Results for sheets that contain selenium: mean nearest-neighbour distance and layer spacing

Listed below are 18 sheets that contain selenium together with their mean nearest-neighbour distance and layer spacing. Each value comes from a calculation with PET-OMAD-S+D3(BJ) in UPET.

\begin{tabular}{lrrr}
\hline
crystal & form & mean nearest-neighbour distance (Å) & layer spacing (Å) \\
\hline
ScBiTeSe2 & turned 180°, Te over a deeper Se & 2.791 & 9.587 \\
Sb2Te2Se & 2 layers & 2.917 & 9.575 \\
Sb2TeSeS & turned 180°, Te over Sb & 2.824 & 9.500 \\
SbAsTe2Se & 2 layers & 2.850 & 9.435 \\
Bi2TeSeS & 2 layers & 2.861 & 9.308 \\
BiSbSe3 & 2 layers & 2.828 & 9.277 \\
As2Se3 & 2 layers & 2.626 & 8.897 \\
InSe & turned 180°, Se over Se & 2.625 & 8.808 \\
ZnSnSe2 & turned 180°, Se over Se & 2.529 & 8.255 \\
Al2SeS & 2 layers & 2.369 & 7.974 \\
MoTeSe & 3 layers & 2.573 & 6.396 \\
ZrSeS & turned 180°, S over Se & 2.574 & 6.274 \\
WSe2 & 3 layers & 2.512 & 6.237 \\
WSeS & 4 layers & 2.432 & 6.021 \\
MoSeS & 4 layers & 2.422 & 6.006 \\
Mo3Se2S4 & 2 layers & 2.406 & 5.947 \\
PtSe2 & parallel, Se over Se & 2.486 & 5.905 \\
SnSeS & parallel, S over S & 2.615 & 5.689 \\
\hline
\end{tabular}

The layer spacing ranges from 5.689 Å for SnSeS to 9.587 Å for ScBiTeSe2. In most cases, a larger mean nearest-neighbour distance goes together with a larger layer spacing. One exception: SnSeS has a larger mean nearest-neighbour distance than Al2SeS (2.615 Å against 2.369 Å), while the layer spacing of SnSeS is smaller (5.689 Å against 7.974 Å).